Computed maximum shift of a host atom and outward shift of the neighbours for point defects in crystals that contain gallium

Here you'll find 13 point defects in crystals that contain gallium. For each, the maximum shift of a host atom and outward shift of the neighbours were calculated with MACE-MPA-0 in MACE 0.3.16.

| crystal | crystal structure | defect | max. shift of a host atom (Å) | mean outward shift of neighbours (Å) |
|---|---|---|---|---|
| Al2Ga4PN5 | P3m1 | Ga vacancy (site 4 of 4), cell of 35 atoms | 0.6 | 0.306 |
| AlGa5N6 | P31m | Ga vacancy (site 1 of 2), cell of 35 atoms | 0.2 | 0.199 |
| GaIn3As3P | Pmm2 | In-on-Ga antisite, cell of 32 atoms | 0.1 | 0.131 |
| MnGa4 | Im-3m | Ga vacancy, cell of 29 atoms | 0.1 | 0.082 |
| AlGa2AsP2 | P3m1 | P-on-As antisite, cell of 24 atoms | 0.1 | -0.061 |
| ZnGa2S4 | I-4 | Ga vacancy (site 2 of 2), cell of 34 atoms | 0.1 | -0.070 |
| GaInSbAs | P3m1 | Ga vacancy (next to 4 As), cell of 35 atoms | 0.4 | -0.074 |
| InGaZnO4 | R3m | O vacancy (next to 3 Ga), cell of 27 atoms | 0.1 | -0.098 |
| GaP | wurtzite | Ga vacancy, cell of 35 atoms | 0.1 | -0.128 |
| MgAlGaO4 | Imma | Al-on-Mg antisite, cell of 28 atoms | 0.1 | -0.134 |
| AlGa5P6 | P3m1 | Ga vacancy (site 4 of 5), cell of 35 atoms | 0.2 | -0.149 |
| GaInAsP | P3m1 | Ga vacancy, cell of 35 atoms | 0.2 | -0.166 |
| GaAlAs2 | P3m1 | Al vacancy, −0.8% biaxial strain in the (0001) plane, cell of 35 atoms | 0.3 | -0.256 |

At 0.306 Å, the outward shift of the neighbours of the Ga vacancy in Al2Ga4PN5 is the largest outward shift of the neighbours here. The smallest outward shift of the neighbours is that of the Al vacancy in GaAlAs2, at -0.256 Å. For this set, the maximum shift of a host atom and the outward shift of the neighbours look largely unrelated.